**Computed minimum direct gaps across crystals of space group Pmm2**

Calculations with PBE0@PBE in GPAW give the minimum direct gaps of 10 crystals of space group Pmm2, collected in the table below. These values rest on structures that had already been relaxed with a different method, PBE. No calculation was needed for the mean atomic mass, which the formula determines.

```
crystal     minimum direct gap (eV)  mean atomic mass (u)
MgCd2SnSe4                     2.73                    85
SrHf2PbO6                      5.49                    75
Ta2O5                          5.07                    63
KLaHf2O6                       6.63                    63
MgCd2SnS4                      3.16                    62
AuSn2AsO6                      2.37                    61
MgCd2SnO4                      3.24                    54
KZr2BiO6                       5.54                    53
W3MoO12                        2.61                    52
LiHf2AlO6                      5.09                    49
```

In this table, minimum direct gap and mean atomic mass show no clear relation to each other. Among the 3 crystals that contain hafnium, the mean minimum direct gap is 5.74 eV. For all the others it is 3.53 eV. KLaHf2O6 tops the list for minimum direct gap with 6.63 eV, while AuSn2AsO6 comes last with 2.37 eV.

A word of caution: calculations like these do not show that each crystal can be made, and some have never existed outside of paper.